## Data on sheets that contain antimony: mean nearest-neighbour distance, band gap and energy above the bulk

For 6 sheets that contain antimony, the mean nearest-neighbour distance, band gap and energy above the bulk given here were obtained from optB88-vdW calculations carried out with CP2K 2026.2.

```
crystal	form	mean nearest-neighbour distance (Å)	band gap (eV)	energy above the bulk (J/m²)
BiSbBr6	2 layers	2.8829	2.5	0.26
BiSbTe2Se	single layer	3.0697	0.8	0.36
BiSbTeSe2	2 layers	2.9658	0.6	0.41
Sb2S3	3 layers	2.7656	0.4	0.42
GeBiSbTe4	2 layers	3.0500	0.0	0.43
GeSb2Te2S2	2 layers	2.8485	0.0	0.86
```

The energy above the bulk is highest for GeSb2Te2S2, at 0.86 J/m², and lowest for BiSbBr6, at 0.26 J/m². The energy above the bulk and the band gap tend to move in opposite directions: where the energy above the bulk is higher, the band gap is mostly smaller.